# Mean nearest-neighbour distance, formation energy and density in crystals of space group Pm that contain sulfur

This table gives mean nearest-neighbour distance, formation energy and density for 10 crystals of space group Pm that contain sulfur, all values calculated with PBE+D3(BJ) in GPAW 26.7.0.

| crystal | mean nearest-neighbour distance (Å) | formation energy (eV/atom) | density (g/cm³) |
|---|---|---|---|
| HfTiS6 | 2.30 | -1.25 | 4.6 |
| ZrHfS6 | 2.34 | -1.39 | 4.8 |
| W3MoS8 | 2.41 | -0.80 | 7.1 |
| Nb2W2Se5S3 | 2.47 | -0.84 | 7.4 |
| W2Mo2Se7S | 2.50 | -0.67 | 8.1 |
| TiSnSe2S2 | 2.51 | -0.80 | 4.8 |
| TaInSe2S2 | 2.52 | -0.67 | 6.1 |
| Nb4Te3Se2S3 | 2.55 | -0.83 | 6.5 |
| Sn2SeS3 | 2.60 | -0.50 | 4.9 |
| Bi4Se3SI4 | 2.89 | -0.60 | 7.1 |

The mean nearest-neighbour distance ranges from 2.30 Å for HfTiS6 to 2.89 Å for Bi4Se3SI4. Crystals with a larger mean nearest-neighbour distance generally have a higher formation energy. The tendency does not hold for Nb4Te3Se2S3 and W2Mo2Se7S: the mean nearest-neighbour distance of Nb4Te3Se2S3 is larger (2.55 Å against 2.50 Å), while its formation energy is lower (-0.83 eV/atom against -0.67 eV/atom).